Here we compare 13 lithium interstitials. For each one the table gives the maximum shift of a host atom and defect formation energy. The values come from SevenNet-0+D3(BJ) calculations in SevenNet 0.13.0.

```
crystal     crystal structure                                                                      defect  max. shift of a host atom (Å)  defect formation energy (eV)
SiGe                       Cm  Li interstitial, −2% biaxial strain in the (11-20) plane, cell of 33 atoms                          0.064                         −0.28
BAs               zinc blende                                           Li interstitial, cell of 55 atoms                          0.078                         −0.15
SnO2                 P4_2/mnm                                           Li interstitial, cell of 25 atoms                          0.129                         −1.13
Si3Ge3N8                   P3                                           Li interstitial, cell of 29 atoms                          0.139                         −1.66
Ti3N2O3                  Cmcm                                           Li interstitial, cell of 49 atoms                          0.150                         −1.77
LiTaNbAgO6                 C2                                           Li interstitial, cell of 31 atoms                          0.152                         −1.94
HfS2                CdI2 type                                           Li interstitial, cell of 28 atoms                          0.181                         −2.22
Si3N4                   I-43d                                           Li interstitial, cell of 29 atoms                          0.194                          1.92
CdO               zinc blende                                           Li interstitial, cell of 33 atoms                          0.215                         −2.08
Hf3N4                   I-43d                                           Li interstitial, cell of 29 atoms                          0.229                          2.62
SbSI                     Pnma                                           Li interstitial, cell of 25 atoms                          0.232                         −1.70
SiGeO4                   P2_1                                           Li interstitial, cell of 25 atoms                          0.253                         −1.39
Na6ICl5                  Cmmm                                           Li interstitial, cell of 25 atoms                          0.398                         −0.66
```

In this table the defect formation energy and the maximum shift of a host atom show no clear relation. The defects are neutral. Their energies are for atoms exchanged with the pure elements.